# Table of densities of states near the Fermi level for crystals that contain carbon

This entry covers 11 crystals that contain carbon. Their densities of states near the Fermi level were calculated with rSCAN, using Quantum ESPRESSO 7.5. PBE was used for the preceding structure relaxation. Unlike the other columns, the mean atomic mass follows directly from the formula.

| crystal | structure | DOS within 0.2 eV of the Fermi level (states/eV per atom) | mean atomic mass (u) |
|---|---|---|---|
| SiC | WC type | 0.26 | 20 |
| TiC | rock salt | 0.13 | 30 |
| YC2 | I4/mmm | 0.25 | 38 |
| AgAuB4C4 | P2/m | 0.23 | 40 |
| MoC2 | P6_222 | 0.36 | 40 |
| AlNi3C | Pm-3m | 0.39 | 43 |
| TaCr4CN4 | P3m1 | 0.57 | 46 |
| NbC | WC type | 0.79 | 52 |
| NbC | zinc blende | 0.44 | 52 |
| TaNb4CN4 | P3m1 | 0.29 | 62 |
| TaC | P3m1 | 0.48 | 96 |

The density of states near the Fermi level ranges from 0.13 states/eV per atom for TiC to 0.79 states/eV per atom for NbC (WC type). A higher mean atomic mass usually goes with a higher density of states near the Fermi level here. This is a tendency, not a strict rule. Compare TaNb4CN4 with TaCr4CN4. The mean atomic mass of TaNb4CN4 is higher, at 62 u versus 46 u. Its density of states near the Fermi level, at 0.29 states/eV per atom versus 0.57 states/eV per atom, is lower all the same. Averaged over the 3 crystals that contain niobium, the density of states near the Fermi level is 0.51 states/eV per atom. Averaged over all others, it is 0.33 states/eV per atom.